# Point defects in crystals that contain bismuth: outward shift of the neighbours and defect formation energy

The outward shift of the neighbours and defect formation energy of 9 point defects in crystals that contain bismuth are shown below. They were computed with VASP 6.6.1 at the PBE+D3(BJ) level.

| crystal | crystal structure | defect | mean outward shift of neighbours (Å) | defect formation energy (eV) |
|---|---|---|---|---|
| BiSb3Te4Se2 | Cm | Bi-on-Se antisite (next to 1 Bi and 5 Sb), cell of 30 atoms | 0.08 | 1.458 |
| BiSb3Te3Se3 | R3m | Bi-on-Se antisite (next to 3 Bi and 3 Sb), cell of 30 atoms | 0.07 | 1.698 |
| BiSb3Se6 | R3m | Bi-on-Se antisite (site 6 of 6), cell of 30 atoms | 0.07 | 1.918 |
| Bi2Te2Se | R-3m | Se-on-Bi antisite, cell of 35 atoms | 0.03 | 1.587 |
| BiSb5Te6Se3 | Cm | Te-on-Sb antisite (site 2 of 5), cell of 30 atoms | 0.02 | 0.903 |
| BiSb3Te5Se | R3m | Sb vacancy (site 2 of 3), cell of 29 atoms | −0.02 | 2.034 |
| BiSb3Te3S3 | Cm | Bi-on-Te antisite (5-fold site), cell of 30 atoms | −0.05 | 0.644 |
| Bi3Sb3Te8Se | Cm | Sb-on-Bi antisite (site 2 of 3), cell of 30 atoms | −0.05 | 0.274 |
| BiSe | P-3m1 | Se vacancy (site 1 of 3), cell of 35 atoms | −0.25 | 1.906 |

Of the crystals in the table, the Bi-on-Se antisite in BiSb3Te4Se2 has the largest outward shift of the neighbours, at 0.08 Å. The Se vacancy in BiSe has the smallest, at −0.25 Å. These crystals show no clear trend in the defect formation energy with the outward shift of the neighbours. The defects are neutral. Their energies are for atoms exchanged with the pure elements.